### Computed electron affinity and band gap for sheets that contain tellurium

We calculated the electron affinity and band gap of 13 sheets that contain tellurium with r2SCAN+rVV10 in VASP 6.6.1. The results are collected in the table. Before these calculations, all structures had been relaxed with PBE+D3(BJ).

| crystal | form | electron affinity (eV) | band gap (eV) |
|---|---|---|---|
| MnBi2Te2Se2 | 2 layers | 4.3 | 1.122 |
| As2Te3 | 3 layers | 4.3 | 0.578 |
| MnBi2Te4 | parallel, Te over Te | 4.0 | 0.843 |
| CrGeTe3 | 2 layers | 4.6 | 0.520 |
| BiSb3Te2Se4 | 2 layers | 4.7 | 0.681 |
| MoTe2 | parallel, Te over Te | 3.9 | 1.117 |
| Sc2Te3 | 3 layers | 5.0 | 0.536 |
| Bi2Te2S | 3 layers | 4.6 | 0.596 |
| BiSb3Te6 | single layer | 4.2 | 1.004 |
| Sb2Te3 | 2 layers | 4.2 | 0.503 |
| InTe | turned 180°, Te over In | 4.1 | 1.233 |
| GaInTe2 | single layer | 3.9 | 1.783 |
| GaTe | single layer | 3.8 | 1.811 |

Sc2Te3 shows the largest electron affinity in the table, 5.0 eV, while GaTe shows the smallest, 3.8 eV. The electron affinity and the band gap tend to run in opposite directions: a larger electron affinity usually comes with a smaller band gap. BiSb3Te2Se4 does not follow this tendency: its electron affinity is larger than that of Sb2Te3 (4.7 eV compared with 4.2 eV), yet its band gap is larger (0.681 eV compared with 0.503 eV). The same holds for MnBi2Te2Se2 relative to MnBi2Te4: the electron affinity is larger for MnBi2Te2Se2 (4.3 eV vs. 4.0 eV), whereas the band gap is larger (1.122 eV vs. 0.843 eV).